For 6 crystals of space group Cmcm that contain oxygen, the mean nearest-neighbour distance, lattice parameter b and band gap were calculated with LDA, using the unnamed code. The values are given in the table below.

```
crystal	mean nearest-neighbour distance (Å)	b (Å)	band gap (eV)
CaCo2O4	1.9210	9.3281	0.00
MgCo2O4	1.8829	9.0285	0.37
CdBiClO2	2.4011	11.1989	1.56
PbBiClO2	2.4477	12.0386	1.92
BaBiClO2	2.4695	12.5519	3.26
SrBiClO2	2.4285	12.0012	3.35
```

Sorting by lattice parameter b and sorting by mean nearest-neighbour distance give the same sequence of crystals in every position.